Below, 14 crystals that contain boron are compared by their elastic constant C11 and estimated Vickers hardness. Every entry is a calculated result, obtained with PET-OMAD-S in UPET 0.3.1.

```
crystal     structure  C11 (GPa)  estimated Vickers hardness (GPa)
In4BSb4As         R3m      74.46                              3.14
Ga2BSb3          P3m1     102.36                              4.73
Ga3InB2As6       P3m1     121.13                              6.03
InBSbP            R3m     134.45                              6.43
Ga2BAs3          P3m1     141.28                              6.95
AlBAs2            R3m     143.15                              7.47
GaBSbP           P3m1     164.20                              8.58
Ga2BP3           P3m1     170.53                              8.68
Al3Ga2BN6        P3m1     286.57                             11.11
BSi2As          I-42d     182.29                             11.20
Si2BP           I-42d     203.41                             12.68
GaB3P4          P-43m     234.18                             14.47
GaBN2             R3m     383.84                             20.50
AlB2N3           P3m1     552.35                             29.37
```

The elastic constant C11 ranges from 74.46 GPa for In4BSb4As to 552.35 GPa for AlB2N3. The table shows a tendency for the estimated Vickers hardness to grow as the elastic constant C11 grows.

Al3Ga2BN6 and Si2BP run against this tendency. Al3Ga2BN6 has the higher elastic constant C11 (286.57 GPa against 203.41 GPa), yet its estimated Vickers hardness is lower (11.11 GPa against 12.68 GPa). Among the 3 entries that contain nitrogen, the mean elastic constant C11 is 407.59 GPa. Among the other entries, it is 151.95 GPa. Down the group, the elastic constant C11 falls at each step: Ga2BP3 170.53 GPa, Ga2BAs3 141.28 GPa, Ga2BSb3 102.36 GPa.